The maximum shift of a host atom and gap between filled and empty levels given here for 8 titanium vacancies in crystals that contain oxygen came from PBE calculations run in Quantum ESPRESSO 7.5.

```
crystal      crystal structure                                                                 defect  max. shift of a host atom (Å)  gap between filled and empty levels (eV)
KLaTi2O6                  Amm2                             Ti vacancy (site 1 of 2), cell of 29 atoms                           0.39                                     0.000
ZrTi2Pb3O9                Pmm2                                           Ti vacancy, cell of 29 atoms                           1.12                                     0.627
Sr5ZrTi4O15               R-3m                             Ti vacancy (site 2 of 2), cell of 24 atoms                           0.22                                     0.000
BaSrTi2O6               P4/mmm                                           Ti vacancy, cell of 29 atoms                           0.23                                     0.000
SrCaTi2O6                I-42m                                           Ti vacancy, cell of 39 atoms                           0.20                                     0.000
TiSiO4                      P2                             Ti vacancy (site 2 of 3), cell of 35 atoms                           1.06                                     0.164
BaTiO3                    P4mm  Ti vacancy, −2.4% biaxial strain in the (001) plane, cell of 29 atoms                           0.58                                     0.051
ZrTiO4                   I-4m2                                           Ti vacancy, cell of 29 atoms                           0.84                                     1.367
```

Where the gap between filled and empty levels was larger, the maximum shift of a host atom was mostly larger too. An example that did not follow was the Ti vacancy in ZrTiO4 against the Ti vacancy in ZrTi2Pb3O9. The gap between filled and empty levels was 1.367 eV for the Ti vacancy in ZrTiO4 and 0.627 eV for the Ti vacancy in ZrTi2Pb3O9, yet the maximum shift of a host atom of the Ti vacancy in ZrTiO4 (0.84 Å) was smaller than that of the Ti vacancy in ZrTi2Pb3O9 (1.12 Å). The mean gap between filled and empty levels was 0.665 eV for the 3 crystals that contain zirconium and 0.043 eV for the rest.